### Transverse speed of sound and maximum zone-centre phonon frequency without LO shift of crystals of space group Fm-3m

For 10 crystals of space group Fm-3m I calculated transverse speed of sound and maximum zone-centre phonon frequency without LO shift with PBEsol. The runs were done in the unnamed code, and the results are in the table.

| crystal | transverse speed of sound (km/s) | max. phonon at Γ, no LO shift (cm⁻¹) |
|---|---|---|
| SrCaZr2O6 | 4.336 | 867.0 |
| SrCaNb2O6 | 3.824 | 792.2 |
| KBaTi2O6 | 4.468 | 750.9 |
| KBaV2O6 | 4.790 | 723.9 |
| Ba2AlRuO6 | 3.822 | 722.4 |
| Ba2TlRuO6 | 2.746 | 716.2 |
| Zn2Ni6C | 3.145 | 701.3 |
| CuAu7 | 1.223 | 169.1 |
| Cs2WI6 | 1.079 | 163.6 |
| Cs2SnI6 | 1.043 | 157.9 |

Crystals with a higher maximum zone-centre phonon frequency without LO shift tend to have a higher transverse speed of sound as well, though not without exceptions. SrCaZr2O6 goes against this: its maximum zone-centre phonon frequency without LO shift is higher than that of KBaV2O6 (867.0 cm⁻¹ against 723.9 cm⁻¹), yet its transverse speed of sound is lower (4.336 km/s against 4.790 km/s).